**Crystals that contain gallium: bulk modulus and minimum direct gap**

This table gives 18 crystals that contain gallium and their bulk modulus and minimum direct gap. All values come from PBEsol+D3 calculations run in SIESTA.

\begin{tabular}{lrr}
\hline
crystal & bulk modulus (GPa) & minimum direct gap (eV) \\
\hline
Ga3InAs4 (P-43m) & 70 & 0.24 \\
GaN (zinc blende) & 180 & 1.80 \\
Ga3BAs4 (P-43m) & 82 & 1.10 \\
Ga4TeSe2S (P3m1) & 33 & 0.59 \\
Ga2TeSe (P3m1) & 30 & 0.29 \\
AlGa2As3 (P3m1) & 73 & 0.87 \\
GaP (zinc blende) & 82 & 1.99 \\
MgGaInO4 (R3m) & 154 & 2.11 \\
GaAlSb2 (P3m1) & 55 & 0.24 \\
Ga3AlAs4 (P-43m) & 73 & 0.92 \\
MgGaInSe4 (R3m) & 50 & 0.15 \\
Ga2TeSe (R3m) & 34 & 0.24 \\
MgGa2GeN4 (Pmm2) & 160 & 0.95 \\
GaAlN2 (P3m1) & 200 & 2.94 \\
AlGaIn2O6 (P-6m2) & 186 & 2.02 \\
GaIn3Se4 (P3m1) & 33 & 0.18 \\
AlGa2Sb3 (P3m1) & 55 & 0.36 \\
ZnGa2O4 (spinel) & 195 & 2.77 \\
\hline
\end{tabular}

The table shows a tendency. The larger the minimum direct gap, the higher the bulk modulus, in most cases. Ga4TeSe2S and Ga3InAs4 are an exception. Ga4TeSe2S has the larger minimum direct gap (0.59 eV against 0.24 eV). Yet its bulk modulus is lower, at 33 GPa against 70 GPa. The mean minimum direct gap is 2.30 eV for the 3 crystals that contain oxygen. It is 0.86 eV for the rest. A similar minimum direct gap does not mean a similar bulk modulus. GaP and AlGaIn2O6 have a minimum direct gap of 1.99 eV and 2.02 eV, but a bulk modulus of 82 GPa and 186 GPa.